# Results for crystals of space group Cmmm: minimum direct gaps

We calculated the minimum direct gaps of 11 crystals of space group Cmmm with LDA, using VASP, and collect the results here. Before these calculations, all structures had been relaxed with PBEsol. Unlike the other columns, the mean atomic mass is taken from the formula rather than calculated.

```
crystal,mean atomic mass (u),minimum direct gap (eV)
ZrHfS4,66.3,0.220
HfSiO4,45.1,1.688
Sr3Zr2HfO9,51.2,3.623
Zr2HfSn3O9,57.4,1.669
ZrHfO4,55.6,3.621
HfSnO4,60.2,2.244
W2MoO9,50.6,0.976
Ca3Zr2HfO9,41.7,3.637
GeSnO4,42.6,0.996
MoTe2O9,41.3,1.651
SnSiO4,35.1,2.126
```

The minimum direct gap is largest for Ca3Zr2HfO9, with 3.637 eV, and smallest for ZrHfS4, with 0.220 eV. The minimum direct gap and the mean atomic mass do not show any clear connection across these crystals. For ZrHfO4 and Ca3Zr2HfO9, the minimum direct gap hardly differs (3.621 eV against 3.637 eV), whereas the mean atomic mass does (55.6 u against 41.7 u).